The values in the table come from PET-OMat-S calculations in UPET and give the lattice parameter b, density and lattice parameter c of 7 crystals of space group Immm that contain fluorine.

```
crystal     b (Å)  density (g/cm³)   c (Å)
CaZnCd2F8  7.2377              4.4  7.2924
NaCr2AgF8  7.2336              3.7  7.6603
AlFeF5     6.3153              3.4  7.5748
ZnCd2NiF8  7.0531              5.0  7.1116
KNaCr2F8   7.3957              2.9  7.8152
MgZnCd2F8  7.0619              4.6  7.1125
NaLiCr2F8  6.6667              3.1  7.3075
```

ZnCd2NiF8 has the highest density in the table, 5.0 g/cm³, and KNaCr2F8 has the lowest, 2.9 g/cm³. Where the lattice parameter c is larger, the density is mostly lower. Compared with NaLiCr2F8, NaCr2AgF8 has a larger lattice parameter c, 7.6603 Å against 7.3075 Å, but a density that is higher, 3.7 g/cm³ against 3.1 g/cm³. Splitting the table, we find a mean density of 4.7 g/cm³ for the 3 crystals that contain cadmium and of 3.3 g/cm³ for the rest.